# Calculated band gaps of crystals that contain lanthanum

The table lists the band gaps of 9 crystals that contain lanthanum, as calculated with PBE in FLEUR. Before the values were calculated, the structures were relaxed with r2SCAN. The mean atomic mass in the table is not a result of the calculations but follows from the formula.

| crystal | structure | band gap (eV) | mean atomic mass (u) |
|---|---|---|---|
| LaYO3 | R-3c | 4.317 | 55.16 |
| LaScO3 | R-3c | 4.072 | 46.37 |
| NaLaZr2O6 | P4/mmm | 3.196 | 44.03 |
| NaLaHf2O6 | Fm-3m | 2.719 | 61.49 |
| KLaHfTiO6 | F-43m | 2.427 | 50.04 |
| La2InAu2Ge | P3m1 | 0.000 | 143.20 |
| LaPt3B | P6/mmm | 0.000 | 146.99 |
| LaCu3Pt2 | P6/mmm | 0.000 | 119.95 |
| La2Pt2SiGe | Imm2 | 0.000 | 128.12 |

The 5 crystals that contain oxygen have a mean band gap of 3.346 eV. For the others, the mean is 0.000 eV. A tendency is seen for the mean atomic mass to fall as the band gap rises: a larger band gap mostly goes with a lower mean atomic mass. This tendency is not followed by LaYO3 and NaLaZr2O6. Although LaYO3 has the larger band gap (4.317 eV, compared with 3.196 eV for NaLaZr2O6), its mean atomic mass of 55.16 u is higher than the 44.03 u of NaLaZr2O6.